Crystals of space group C222 that contain molybdenum and their density and lattice parameter b

We look at the density and lattice parameter b of 11 crystals of space group C222 that contain molybdenum. The numbers are calculated, not measured. The method is PET-OMat-S, and the program is UPET 0.3.1.

```
crystal     density (g/cm³)  b (Å)
Cr2MoSi6                5.4  7.770
TiMo2Si6                5.5  8.096
Ti2NbMoSi8              5.0  8.571
NbMo2Si6                6.0  8.109
W2MoSi6                 8.6  8.002
Ti3MoN2                 5.9  8.681
Ti2Al6Mo                4.0  8.466
Ta2MoSi6                8.1  8.291
Ti2VMoSi8               4.7  8.480
Cr2MoGe6                8.0  8.258
NbMo2Ge6                8.4  8.531
```

The lattice parameter b and the density show no clear relation in this table. The 5 crystals that contain titanium have a mean lattice parameter b of 8.459 Å. The others have a mean of 8.160 Å.